For 7 crystals that contain strontium, the effective hole mass, effective electron mass and band gap were calculated with PBEsol using VASP 6.6.1. The results are given in the table. Band gaps calculated with PBEsol are usually smaller than measured values.

\begin{tabular}{lrrrr}
\hline
crystal & structure & hole mass (mₑ) & electron mass (mₑ) & band gap (eV) \\
\hline
Sr2Ca2As2O & I4/mmm & 0.4 & 0.293 & 1.135 \\
Sr2Li2TeC & Pmn2\_1 & 0.5 & 0.200 & 0.596 \\
Sr4GeTe4Se & R3m & 0.5 & 0.249 & 0.946 \\
Sr3Sn2O7 & I4/mmm & 1.3 & 0.325 & 2.138 \\
BaSrZrSnO6 & P4/mmm & 1.3 & 0.345 & 1.968 \\
Sr2TiPbO6 & P4mm & 1.4 & 0.307 & 0.777 \\
Sr4MgCdSi4O14 & P-4 & 2.8 & 0.460 & 3.887 \\
\hline
\end{tabular}

Among the listed crystals, the effective electron mass is largest for Sr4MgCdSi4O14 (0.460 mₑ) and smallest for Sr2Li2TeC (0.200 mₑ). A larger effective electron mass is mostly accompanied by a larger band gap in this table. Although the effective electron mass of BaSrZrSnO6 (0.345 mₑ) is larger than that of Sr3Sn2O7 (0.325 mₑ), the band gap of BaSrZrSnO6 (1.968 eV) is smaller than that of Sr3Sn2O7 (2.138 eV).